Below are the mean nearest-neighbour distance and formation energy for 10 crystals of space group P3m1, calculated with PET-OMat-S as implemented in UPET 0.3.1.

| crystal | mean nearest-neighbour distance (Å) | formation energy (eV/atom) |
|---|---|---|
| Si3Ge2C5 | 1.9177 | 0.009 |
| TiRuCN | 2.0333 | -0.200 |
| ZnBeSe2 | 2.3085 | -0.710 |
| MgZn3SeS3 | 2.3827 | -0.926 |
| TaSi2Ge3 | 2.4370 | 0.407 |
| Al2SbP | 2.4720 | -0.304 |
| AlPbP | 2.5231 | -0.225 |
| Al2BiAs | 2.5700 | -0.114 |
| In3SbP2 | 2.6417 | -0.140 |
| HgPb3S4 | 2.7354 | -0.317 |

The formation energy is highest for TaSi2Ge3, at 0.407 eV/atom, and lowest for MgZn3SeS3, at -0.926 eV/atom. The formation energy does not follow the mean nearest-neighbour distance in any clear way in this set.